# Table of net spin moment per atom and density of states near the Fermi level, films with (110) faces

For 7 films with (110) faces, the net spin moment per atom and density of states near the Fermi level were calculated with r2SCAN using the unnamed plane-wave code. The results are collected in the following table. The structures used here are those obtained from a relaxation with PBE.

```
crystal,crystal structure,film,net moment per atom (μB),DOS within 0.2 eV of the Fermi level (states/eV per atom)
Co(110),fcc,7.5 Å,1.9,0.934
Fe3Si(110),Fm-3m,9.9 Å,1.8,0.740
Co2Ni(110),–,"8 Å, Ni at the surface",1.5,0.987
TiFeB2(110),Pmn2_1,8.0 Å,0.5,0.437
CuAuPtRu(110),Pmm2,9.0 Å,0.4,0.762
CoSi(110),CsCl type,9.8 Å,0.4,0.306
MnFeB8(110),P2/m,7.5 Å,0.1,0.216
```

The net spin moment per atom ranges from 0.1 μB for MnFeB8(110) to 1.9 μB for Co(110). A higher density of states near the Fermi level generally goes together with a larger net spin moment per atom in this table. The tendency does not hold for CuAuPtRu(110) and TiFeB2(110). Although the density of states near the Fermi level of CuAuPtRu(110) is higher (0.762 states/eV per atom, compared with 0.437 states/eV per atom), its net spin moment per atom of 0.4 μB is smaller than the 0.5 μB of TiFeB2(110).